Computed band gaps in crystals that contain oxygen

For 14 crystals that contain oxygen I calculated the band gaps with rSCAN, using VASP 6.6.1, and the following table sets out the results. The crystal structures had been relaxed beforehand with a different method, r2SCAN. The mean atomic mass is taken from the formula, so it is not a calculated result like the rest of the table.

```
crystal     structure  mean atomic mass (u)  band gap (eV)
VInPb2O6       P4/mmm                    68           0.00
AlHgO2           R-3m                    65           0.00
BiFeO3            R3m                    63           0.63
Ba2HfTiO6      P4/mmm                    60           2.20
SnO2           P6_222                    50           2.60
Ba3ZrTi2O9       P4mm                    50           2.17
Zn2GaIn3O8       R-3m                    48           2.02
CsLaTi2O6      P4/mmm                    46           2.00
BaSrZrTiO6   P4_2/mmc                    46           2.84
SrMnInO4         I4mm                    46           0.00
BaSrNbAlO6     I4/mmm                    44           0.75
BaSc2FeO6         R-3                    38           0.61
TiO             P-62m                    32           0.00
AlGaO3            R3c                    29           4.72
```

Knowing the band gap of a crystal in this table tells us little about its mean atomic mass. Whether all of these crystals can actually be made is not something these calculations reveal, and some are known only on paper.